## Calculated formation energy, volume per atom and density of crystals of space group P6_3/mmc that contain antimony

PBEsol calculations in GPAW gave the formation energy, volume per atom and density listed here for 8 crystals of space group P6_3/mmc that contain antimony. The mean atomic mass follows directly from the formula.

| crystal | formation energy (eV/atom) | mean atomic mass (u) | volume per atom (Å³) | density (g/cm³) |
|---|---|---|---|---|
| KHgSb | -0.3729 | 120.48 | 33.698 | 5.9 |
| HfNi2Sb | -0.5849 | 104.41 | 15.293 | 11.3 |
| ScSb | -0.7254 | 83.36 | 30.292 | 4.6 |
| ZrNi2Sb | -0.6289 | 82.59 | 15.453 | 8.9 |
| Sb2CS | 0.6855 | 71.90 | 18.392 | 6.5 |
| LiGaSb | -0.2722 | 66.14 | 20.297 | 5.4 |
| Na3Sb | -0.4276 | 47.68 | 28.786 | 2.8 |
| Li2MgSb | -0.3515 | 39.99 | 21.661 | 3.1 |

- The largest volume per atom belongs to KHgSb (33.698 Å³), the smallest to HfNi2Sb (15.293 Å³).
- In most pairs of crystals, the one with the higher density has the smaller volume per atom.
- Compare KHgSb and Li2MgSb: the density is 5.9 g/cm³ against 3.1 g/cm³, so higher for KHgSb, but the volume per atom of KHgSb, 33.698 Å³, is larger than the 21.661 Å³ of Li2MgSb.
- The higher density of KHgSb comes from heavier atoms: 120.48 u on average, against 39.99 u for Li2MgSb. This outweighs its larger volume per atom.